Using GPAW with SCAN, we computed electron affinity and minimum direct gap for 7 films that contain gallium. The values follow. All crystal structures had been relaxed with PBEsol before these calculations.

| crystal | crystal structure | film | electron affinity (eV) | minimum direct gap (eV) |
|---|---|---|---|---|
| AlGa2P3(100) | Imm2 | 7.7 Å | 4.244 | 1.793 |
| Al2GaAs3(11-20) | P3m1 | 4.0 Å | 3.706 | 2.212 |
| GaP(110) | zinc blende | 3.8 Å | 3.739 | 2.389 |
| GaBP2(11-20) | P3m1 | 3.5 Å | 4.349 | 1.530 |
| GaAs(110) | zinc blende | 4.0 Å | 3.666 | 2.001 |
| GaAgSe2(110) | I-42d | 8.4 Å | 4.146 | 1.762 |
| Ga2InN3(110) | Cmc2_1 | 9.9 Å | 4.328 | 1.401 |

A larger electron affinity mostly goes with a smaller minimum direct gap. This does not hold for GaP(110) and GaAs(110). Although GaP(110) has the larger electron affinity (3.739 eV against 3.666 eV), its minimum direct gap of 2.389 eV is larger than the 2.001 eV of GaAs(110). Values of electron affinity run from 3.666 eV (GaAs(110)) up to 4.349 eV (GaBP2(11-20)).